A table of mean nearest-neighbour distance, density and formation energy for crystals that contain zirconium

Below are the mean nearest-neighbour distance, density and formation energy of 11 crystals that contain zirconium. They come from PBEsol calculations in VASP. The column for mean atomic mass is derived from the formula rather than calculated.

\begin{tabular}{lrrrrr}
\hline
crystal & structure & mean nearest-neighbour distance (Å) & density (g/cm³) & mean atomic mass (u) & formation energy (eV/atom) \\
\hline
ZrMo2O8 & C2/m & 1.7946 & 3.78 & 37.4 & -2.4273 \\
ZrHf2SiO8 & P-42m & 1.8957 & 8.11 & 50.4 & -3.4251 \\
ZrWO5 & Pm & 1.8978 & 6.15 & 50.7 & -2.6677 \\
ZrTi2B6 & R-3m & 1.9788 & 5.15 & 28.0 & -1.0671 \\
MgZr2PbO6 & R3m & 2.0423 & 5.89 & 51.0 & -2.7158 \\
Ba2Zr2Ni3O8 & I4/mmm & 2.0934 & 6.21 & 50.7 & -1.9327 \\
Zr5HfO6 & P-6 & 2.1736 & 8.08 & 60.9 & -2.8164 \\
ZrHfW2C4 & C2/m & 2.2068 & 12.73 & 85.7 & -0.5135 \\
ZrHfNO & R3m & 2.2160 & 10.71 & 74.9 & -2.2546 \\
ZrHf3NbC3N2 & Imm2 & 2.2456 & 11.09 & 78.4 & -1.3445 \\
Zr6B5C & C2/m & 2.3701 & 6.03 & 51.1 & -0.5009 \\
\hline
\end{tabular}

A trend links the two properties. When the mean atomic mass is higher, the mean nearest-neighbour distance is usually larger as well. Compare ZrHfW2C4 with Zr6B5C. The mean atomic mass of ZrHfW2C4 is higher, at 85.7 u against 51.1 u. But its mean nearest-neighbour distance is smaller, at 2.2068 Å against 2.3701 Å. The mean atomic mass of ZrWO5 (50.7 u) is close to that of Zr6B5C (51.1 u). The mean nearest-neighbour distance, however, is 1.8978 Å for ZrWO5 and 2.3701 Å for Zr6B5C.